Table of gap between filled and empty levels, defect formation energy and maximum atomic spin moment for point defects in crystals that contain nickel

The table lists the gap between filled and empty levels, defect formation energy and maximum atomic spin moment of 8 point defects in crystals that contain nickel, calculated with PBE in GPAW.

| crystal | crystal structure | defect | gap between filled and empty levels (eV) | defect formation energy (eV) | max. spin moment of an atom (μB) |
|---|---|---|---|---|---|
| NiCO3 | R-3c | O vacancy, cell of 29 atoms | 0.96 | 4.372 | 1.6 |
| KNiP3O9 | R3 | O vacancy (site 3 of 3), cell of 27 atoms | 1.20 | 3.635 | 1.7 |
| NiN2O6 | Pa-3 | Ni vacancy, cell of 35 atoms | 0.00 | 2.640 | 1.2 |
| NiH2SO5 | C2/c | H vacancy, cell of 35 atoms | 0.17 | 2.049 | 1.6 |
| RbNiCl3 | P6_3/mmc | Ni interstitial, cell of 31 atoms | 0.08 | 1.861 | 1.5 |
| Ga2NiS4 | – | S vacancy (4-fold site), sheet, cell of 27 atoms | 0.00 | 1.382 | 1.1 |
| InNi2SbO6 | R3 | Sb-on-Ni antisite (site 2 of 2), cell of 40 atoms | 0.00 | 1.153 | 1.6 |
| AlNi2SbO6 | R3 | Ni vacancy (site 1 of 2), cell of 39 atoms | 0.00 | 1.042 | 1.5 |

In most cases, a crystal with a larger gap between filled and empty levels also has a higher defect formation energy. Against this tendency, the Ni interstitial in RbNiCl3 has a larger gap between filled and empty levels than the Ni vacancy in NiN2O6 (0.08 eV against 0.00 eV) and still a lower defect formation energy (1.861 eV against 2.640 eV). Each defect is neutral, and its energy is counted for atoms exchanged with the pure elements.